**Crystals that contain platinum and their maximum zone-centre phonon frequency without LO shift and net spin moment per atom**

The table below gives the maximum zone-centre phonon frequency without LO shift and net spin moment per atom of 6 crystals that contain platinum. All values come from PBEsol calculations carried out in VASP 6.6.1.

\begin{tabular}{lrrr}
\hline
crystal & structure & max. phonon at Γ, no LO shift (cm⁻¹) & net moment per atom (μB) \\
\hline
TiAlCoPt & Pmmm & 372.3 & 0.2 \\
Ni2Pt & I4/mmm & 262.5 & 0.5 \\
AlCo2Pt & I4/mmm & 311.0 & 0.7 \\
MnPt2Sb & Heusler & 167.4 & 1.0 \\
FeCoPt2 & Heusler & 208.8 & 1.4 \\
FePt & CsCl type & 170.2 & 1.7 \\
\hline
\end{tabular}

- As a rule, though not without exception, the crystals with the larger net spin moment per atom show the lower maximum zone-centre phonon frequency without LO shift.
- One exception concerns AlCo2Pt and Ni2Pt: AlCo2Pt has the larger net spin moment per atom, 0.7 μB compared with 0.5 μB, but its maximum zone-centre phonon frequency without LO shift, 311.0 cm⁻¹, is higher than the 262.5 cm⁻¹ of Ni2Pt.
- The net spin moment per atom spans a range from 0.2 μB for TiAlCoPt to 1.7 μB for FePt.